Here you will find calculated values of the elastic constant C44, formation energy and elastic constant C11 for 11 crystals that contain lithium. The calculations were done with PET-OMat-S in UPET 0.3.1.

```json
[
  {"crystal": "KLi6Sc", "structure": "R-3m", "C44 (GPa)": 7.0, "formation energy (eV/atom)": 0.18, "C11 (GPa)": 18.6},
  {"crystal": "LiMgSb", "structure": "P4/nmm", "C44 (GPa)": 12.2, "formation energy (eV/atom)": -0.51, "C11 (GPa)": 75.5},
  {"crystal": "Li3Au5", "structure": "P3m1", "C44 (GPa)": 12.7, "formation energy (eV/atom)": -0.23, "C11 (GPa)": 83.0},
  {"crystal": "Li3Cd", "structure": "Fm-3m", "C44 (GPa)": 16.4, "formation energy (eV/atom)": -0.19, "C11 (GPa)": 24.7},
  {"crystal": "Na2LiCuS2", "structure": "P-6m2", "C44 (GPa)": 17.1, "formation energy (eV/atom)": -0.91, "C11 (GPa)": 109.0},
  {"crystal": "LiAlGe", "structure": "P4/nmm", "C44 (GPa)": 18.1, "formation energy (eV/atom)": -0.25, "C11 (GPa)": 82.3},
  {"crystal": "Li2InAg", "structure": "F-43m", "C44 (GPa)": 34.3, "formation energy (eV/atom)": -0.31, "C11 (GPa)": 51.4},
  {"crystal": "LiAgAuSn", "structure": "F-43m", "C44 (GPa)": 40.1, "formation energy (eV/atom)": -0.30, "C11 (GPa)": 68.3},
  {"crystal": "Li2AlAg", "structure": "Heusler", "C44 (GPa)": 45.8, "formation energy (eV/atom)": -0.17, "C11 (GPa)": 43.7},
  {"crystal": "Li2Co3Ni3C2", "structure": "P-4m2", "C44 (GPa)": 53.4, "formation energy (eV/atom)": -0.03, "C11 (GPa)": 356.2},
  {"crystal": "Li2TiAl", "structure": "Heusler", "C44 (GPa)": 67.3, "formation energy (eV/atom)": 0.07, "C11 (GPa)": 75.4}
]
```

Of all crystals in the table, Li2TiAl has the highest elastic constant C44 (67.3 GPa) and KLi6Sc the lowest (7.0 GPa). Knowing the formation energy of a crystal in this set does not tell you much about its elastic constant C44.